Summary of band gap, density and mean nearest-neighbour distance for crystals of space group I-42m

Calculations with r2SCAN in VASP gave the band gap, density and mean nearest-neighbour distance listed here for 8 crystals of space group I-42m. Unlike the other columns, the mean atomic mass was fixed by the formula alone.

```
crystal	mean atomic mass (u)	band gap (eV)	density (g/cm³)	mean nearest-neighbour distance (Å)
KNb2BiO6	53.0	0.00	6.789	2.148
LaLuTi2O6	50.6	0.00	7.173	2.076
InCd2AgSe4	95.4	0.65	5.561	2.625
AlCd2AgSe4	84.4	1.29	5.252	2.495
YAlIn2N4	50.2	1.52	5.690	2.017
CdAg2I4	119.4	2.24	5.150	2.830
HfAl2PbO6	53.6	2.78	8.645	1.991
Zr3SnO8	43.4	4.40	6.308	2.041
```

Of all entries, the density was highest for HfAl2PbO6 (8.645 g/cm³) and lowest for CdAg2I4 (5.150 g/cm³). Where the density was higher, the mean nearest-neighbour distance was usually smaller. One exception was KNb2BiO6: its density was higher than that of YAlIn2N4 (6.789 g/cm³ against 5.690 g/cm³), yet its mean nearest-neighbour distance was larger (2.148 Å against 2.017 Å). Across the table, the 4 crystals that contain oxygen had a mean density of 7.229 g/cm³, and the others one of 5.413 g/cm³.